Results for crystals that contain hydrogen: density, band gap and density of states near the Fermi level

For 8 crystals that contain hydrogen, the table gives the density, band gap and density of states near the Fermi level. The values come from calculations with PBE+D3(BJ), carried out in VASP 6.6.1.

```
crystal          density (g/cm³)  band gap (eV)  DOS within 0.2 eV of the Fermi level (states/eV per atom)
NbSbH8 (C2/m)              4.889           0.00                                                      0.207
CuBiH4 (Cmmm)              6.979           0.00                                                      0.219
AlAuH4 (Cmmm)              6.201           0.00                                                      0.058
InAuH4 (Cmmm)              7.457           0.00                                                      0.076
ScAuH4 (Cmmm)              7.401           0.00                                                      0.129
LuH2 (fluorite)            9.576           0.00                                                      0.192
CaPbH4 (P-6m2)             6.104           0.00                                                      0.054
GaAuH4 (Cmmm)              6.899           0.00                                                      0.034
```

Sorting the crystals by density of states near the Fermi level leaves their densities without a recognizable pattern.